### Overview of band gap, density and mean nearest-neighbour distance in crystals of space group P2_1/c

Calculated with r2SCAN+rVV10 in VASP, the band gap, density and mean nearest-neighbour distance of 13 crystals of space group P2_1/c are collected in the table below. The column for mean atomic mass is derived from the formula alone.

| crystal | band gap (eV) | density (g/cm³) | mean nearest-neighbour distance (Å) | mean atomic mass (u) |
|---|---|---|---|---|
| Ag2Te | 0.000 | 8.415 | 2.854 | 114 |
| PdSe2 | 0.439 | 6.651 | 2.416 | 88 |
| SiTe2 | 0.946 | 4.654 | 2.519 | 94 |
| GeSnS2 | 1.260 | 4.644 | 2.477 | 64 |
| AuCl3 | 1.383 | 4.939 | 2.285 | 76 |
| PdN2O6 | 1.800 | 3.662 | 1.335 | 26 |
| TiO2 | 2.553 | 4.593 | 1.921 | 27 |
| H2C4SN | 3.033 | 1.774 | 1.266 | 12 |
| ZrSnO4 | 3.631 | 6.663 | 2.067 | 46 |
| ZrO2 | 4.137 | 5.827 | 2.089 | 41 |
| HfO2 | 4.590 | 10.323 | 2.065 | 70 |
| SiHCl2 | 4.980 | 1.860 | 1.761 | 25 |
| HCCl2 | 5.536 | 2.080 | 1.433 | 21 |

With 5.536 eV, HCCl2 has the largest band gap listed, while Ag2Te has the smallest at 0.000 eV. As a rule, a higher mean atomic mass goes with a smaller band gap in this table, though not in every case.

Not every pair follows this. For HfO2, the mean atomic mass is higher than for PdN2O6 (70 u against 26 u), but the band gap is larger (4.590 eV against 1.800 eV). The series TiO2 2.553 eV, ZrO2 4.137 eV, HfO2 4.590 eV changes one element down a group, and each step raises the band gap.